### Young's modulus, effective electron mass, band gap and bulk modulus of crystals that contain oxygen

The table lists the Young's modulus, effective electron mass, band gap and bulk modulus of 6 crystals that contain oxygen. All values were calculated with PBEsol in the unnamed plane-wave code.

```
crystal     structure  Young's modulus (GPa)  electron mass (mₑ)  band gap (eV)  bulk modulus (GPa)
Lu4SO5             C2                 118.57                0.36          3.434              115.30
SrMnSeO6         P312                 144.27                0.80          0.645              115.96
BaSrHfTiO6     P4/mmm                 269.63                0.61          2.417              175.46
ZrSiN2O            Cc                 127.25                2.19          3.369              129.63
Zr3GeO8          Cmmm                 261.07                0.69          2.312              212.08
Sc2Zr2O7        Fd-3m                 212.51                0.66          1.720              175.13
```

The bulk modulus is highest for Zr3GeO8, with 212.08 GPa. It is lowest for Lu4SO5, with 115.30 GPa. Crystals with a higher bulk modulus mostly have a higher Young's modulus as well. The tendency has exceptions. ZrSiN2O has a higher bulk modulus than SrMnSeO6, at 129.63 GPa against 115.96 GPa. Yet its Young's modulus is lower, at 127.25 GPa against 144.27 GPa. The mean bulk modulus is 172.28 GPa for the 3 crystals that contain zirconium. It is 135.57 GPa for the remaining ones. Not every crystal here is known to be makeable. Some of them exist only as calculations.